## Data brief on crystals that contain silver: Fermi velocity and density of states near the Fermi level

This brief covers 16 crystals that contain silver. The Fermi velocity and density of states near the Fermi level in the table come from my WC calculations in FLEUR. I used structures that had already been relaxed with PBE. The mean atomic mass is not a calculated result. It follows directly from the formula.

| crystal | structure | mean Fermi velocity (×10⁵ m/s) | mean atomic mass (u) | DOS within 0.2 eV of the Fermi level (states/eV per atom) |
|---|---|---|---|---|
| AlCuAgPt | Pmmm | 6.927 | 98 | 0.38 |
| NiAgSn2 | P-3m1 | 7.462 | 101 | 0.45 |
| Zr2Ag | I4/mmm | 4.083 | 97 | 0.63 |
| Al2CuAg | Cm | 9.348 | 56 | 0.34 |
| InCuAgPt | Pmmm | 7.102 | 120 | 0.40 |
| Cu2AgSn | P4/mmm | 10.783 | 88 | 0.31 |
| CaAg | Cmcm | 5.370 | 74 | 0.58 |
| Ga2Ag | P4/mmm | 9.647 | 82 | 0.35 |
| AgPt | R-3m | 8.193 | 151 | 0.42 |
| Ta2AgAu | Pmmm | 4.797 | 167 | 0.78 |
| CoAg | CsCl type | 3.048 | 83 | 1.26 |
| AgAu | R-3m | 13.229 | 152 | 0.28 |
| ZrAg | P4/nmm | 4.839 | 100 | 0.58 |
| InNiCuAg | F-43m | 7.951 | 86 | 0.45 |
| YVCoAg | Amm2 | 1.959 | 77 | 0.69 |
| LiAlAg2 | P4/mmm | 12.142 | 62 | 0.25 |

For Fermi velocity, the range runs from 1.959 ×10⁵ m/s for YVCoAg up to 13.229 ×10⁵ m/s for AgAu. Crystals with a higher density of states near the Fermi level mostly have a lower Fermi velocity, though not in every case. I note an exception in InNiCuAg and AlCuAgPt. The density of states near the Fermi level is 0.45 states/eV per atom for InNiCuAg and 0.38 states/eV per atom for AlCuAgPt, and the Fermi velocity is 7.951 ×10⁵ m/s and 6.927 ×10⁵ m/s, so the Fermi velocity of InNiCuAg is higher.